### Effective electron mass, band gap and effective hole mass across crystals of four elements

mBJ calculations in VASP gave the effective electron mass, band gap and effective hole mass listed here for 10 crystals of four elements. Relaxation of the structures was done earlier with PBE, not with the method used here.

```
crystal     structure  electron mass (mₑ)  band gap (eV)  hole mass (mₑ)
ZnHgTeSe          R3m               0.082           0.48            0.18
AlGa2SbP2        P3m1               0.136           0.48            0.27
Cd3TeSeS           Cm               0.185           1.19            0.41
YSc2InN4         P4mm               0.418           1.40            0.48
ZnBeCd2Se4         Pm               0.201           2.18            0.53
Y2ScAlO6       P4/mmm               0.638           3.36            1.19
CaZnCd2O4          Cm               0.382           2.45            1.24
CaYGaO4          I4mm               0.798           5.12            1.71
SiGeSn2O8         P-1               0.297           2.87            1.87
MgGeSn2O6          R3               0.866           2.58            2.16
```

Crystals with a larger band gap mostly have a larger effective hole mass as well. Not all crystals follow this. Y2ScAlO6 has a larger band gap than MgGeSn2O6 (3.36 eV against 2.58 eV) but a smaller effective hole mass (1.19 mₑ against 2.16 mₑ). Of the crystals, 5 contain oxygen. Their mean band gap is 3.28 eV, against 1.15 eV for the others.